Results for bromine vacancies: outward shift of the neighbours and maximum shift of a host atom

Collected below are the outward shift of the neighbours and maximum shift of a host atom of 8 bromine vacancies, obtained from SevenNet-l3i5 calculations carried out with SevenNet.

```
crystal   crystal structure                               defect  mean outward shift of neighbours (Å)  max. shift of a host atom (Å)
BaIBr                     –  Br vacancy, sheet, cell of 35 atoms                                 0.352                          0.366
LaBr3                P6_3/m         Br vacancy, cell of 23 atoms                                -0.030                          0.296
BaBrCl               P4/nmm         Br vacancy, cell of 23 atoms                                -0.036                          0.162
NaBr              rock salt         Br vacancy, cell of 31 atoms                                 0.147                          0.147
HfBrN                     –  Br vacancy, sheet, cell of 23 atoms                                 0.121                          0.146
Li6PBrO5              F-43m         Br vacancy, cell of 51 atoms                                 0.091                          0.091
PbSbBrO2               I4mm         Br vacancy, cell of 24 atoms                                 0.016                          0.082
SrHBr                P4/nmm         Br vacancy, cell of 23 atoms                                 0.006                          0.070
```

No clear relation between outward shift of the neighbours and maximum shift of a host atom emerges from this table. No crystal in the table exceeds the Br vacancy in BaIBr in outward shift of the neighbours (0.352 Å), and none falls below the Br vacancy in BaBrCl (-0.036 Å).